### Crystals of space group Cm, with calculated Poisson's ratio, longitudinal speed of sound and estimated Vickers hardness

Using VASP 6.6.1 and PBEsol, the Poisson's ratio, longitudinal speed of sound and estimated Vickers hardness were calculated for 15 crystals of space group Cm. The results are tabulated below.

| crystal | Poisson's ratio | longitudinal speed of sound (km/s) | estimated Vickers hardness (GPa) |
|---|---|---|---|
| Al4GaAsP4 | 0.27 | 6.93 | 7 |
| Al3InSbAs3 | 0.28 | 4.93 | 5 |
| GaAl3N4 | 0.26 | 9.39 | 18 |
| B6Sb5As | 0.18 | 6.20 | 14 |
| AlGaB2N4 | 0.24 | 10.46 | 25 |
| Al3In3SbAs4P | 0.29 | 4.72 | 5 |
| AlGa2B3N6 | 0.26 | 9.65 | 21 |
| AlIn3SbAsP2 | 0.29 | 4.50 | 4 |
| AlGaInSb3 | 0.27 | 4.03 | 4 |
| AlB3N4 | 0.21 | 13.28 | 33 |
| InAlN2 | 0.29 | 6.99 | 12 |
| Al3Ga2InAs3P3 | 0.27 | 5.67 | 6 |
| Al2In3SbAs4 | 0.29 | 4.43 | 4 |
| Ga3SbAsP | 0.24 | 4.86 | 6 |
| Ga3In2As5 | 0.27 | 4.47 | 5 |

Taken as a whole, the entries with a higher estimated Vickers hardness also show a higher longitudinal speed of sound in most cases. A case that does not fit is the comparison of B6Sb5As (estimated Vickers hardness 14 GPa, longitudinal speed of sound 6.20 km/s) with Al4GaAsP4 (estimated Vickers hardness 7 GPa, longitudinal speed of sound 6.93 km/s), where the higher estimated Vickers hardness is accompanied by a lower longitudinal speed of sound. The 5 crystals that contain nitrogen have a mean longitudinal speed of sound of 9.95 km/s, compared with 5.07 km/s for the others.